## Results for single layers: electron affinity, minimum direct gap, mean nearest-neighbour distance and ionisation energy

Below are 15 single layers with their electron affinity, minimum direct gap, mean nearest-neighbour distance and ionisation energy. All values were calculated with r2SCAN+D3(BJ) in GPAW.

| crystal | electron affinity (eV) | minimum direct gap (eV) | mean nearest-neighbour distance (Å) | ionisation energy (eV) |
|---|---|---|---|---|
| CaI2 | 2.68 | 4.940 | 3.1411 | 7.042 |
| Bi2Te3 | 4.32 | 1.491 | 3.0919 | 5.613 |
| SnPbI6 | 5.34 | 1.213 | 2.9338 | 6.442 |
| Sb2Se3 | 4.76 | 1.041 | 2.8245 | 5.552 |
| ZnI2 | 2.95 | 3.449 | 2.6248 | 6.290 |
| ZrSn2S6 | 5.62 | 1.773 | 2.5599 | 6.980 |
| ZrHfS4 | 5.20 | 1.546 | 2.5472 | 6.748 |
| Mg3ICl5 | 1.68 | 5.864 | 2.5452 | 7.541 |
| CaMg2Cl6 | 2.42 | 6.206 | 2.5260 | 8.627 |
| PtSe2 | 4.37 | 1.784 | 2.5068 | 5.915 |
| MoSeS | 4.14 | 1.671 | 2.4401 | 5.813 |
| Al2SeS | 3.87 | 3.043 | 2.3788 | 6.213 |
| AlCl3 | 2.00 | 6.283 | 2.3242 | 8.287 |
| GeS2 | 4.02 | 2.090 | 2.2356 | 5.907 |
| PtO2 | 5.19 | 2.584 | 2.0270 | 7.265 |

Of all the crystals here, CaMg2Cl6 has the highest ionisation energy (8.627 eV) and Sb2Se3 the lowest (5.552 eV). In most cases a larger minimum direct gap goes with a higher ionisation energy, although there are exceptions. Take Al2SeS and ZrSn2S6, which do not fit: the minimum direct gap of Al2SeS is larger (3.043 eV, against 1.773 eV for ZrSn2S6), whilst its ionisation energy is lower (6.213 eV, against 6.980 eV).